Calculated values of the formation energy and Young's modulus are reported for 6 crystals that contain barium. All calculations were performed with SIESTA at the PBE+D3(BJ) level.

| crystal | formation energy (eV/atom) | Young's modulus (GPa) |
|---|---|---|
| BaLiP (P-62m) | −0.9889 | 47.80 |
| BaLiTeF (P4/nmm) | −2.4921 | 63.02 |
| Ba2LaSbO6 (C2/m) | −2.6937 | 88.00 |
| Ba2NaClO6 (Fm-3m) | −1.5593 | 146.19 |
| BaNaSrClO6 (F-43m) | −1.5587 | 153.42 |
| Ba2InSbO6 (P4/mmm) | −2.1421 | 190.26 |

Among the crystals listed, BaLiP exhibits the highest formation energy, at −0.9889 eV/atom, while Ba2LaSbO6 exhibits the lowest, at −2.6937 eV/atom. Within this table, the Young's modulus shows no systematic dependence on the formation energy.

It should be kept in mind that such calculations do not show whether every one of these crystals can be made. Some of them exist only on paper.